We have now calculated the formation energy and density for 13 crystals of three elements, using SevenNet-l3i5+D3(BJ) in SevenNet, and the results are collected in the table.

```
crystal	formation energy (eV/atom)	density (g/cm³)
RbKO (P4/nmm)	-1.0292	3.2
SiGeO4 (C222_1)	-2.2121	3.2
Mg4TeSe3 (Cm)	-1.1098	3.5
Mg2Al2Se5 (P-3m1)	-1.0239	4.0
Al5InN6 (R3)	-1.2546	4.1
MgGeN2 (Pna2_1)	-0.7341	4.4
Ga5AsP4 (R3m)	-0.3816	4.4
CaSnO3 (I4/mcm)	-2.3045	5.4
ScInO3 (Cm)	-2.5493	5.4
YIO (P4/nmm)	-2.9236	5.5
ScInO3 (R3c)	-2.6076	5.6
GaInO3 (Cmc2_1)	-1.7171	6.0
CdHg5S6 (Pm)	-0.2917	7.0
```

The formation energy ranges from -2.9236 eV/atom for YIO up to -0.2917 eV/atom for CdHg5S6. We see no clear relation between the density and the formation energy in this table. Splitting the table, we find a mean formation energy of -2.1919 eV/atom for the 7 crystals that contain oxygen and -0.7993 eV/atom for the others.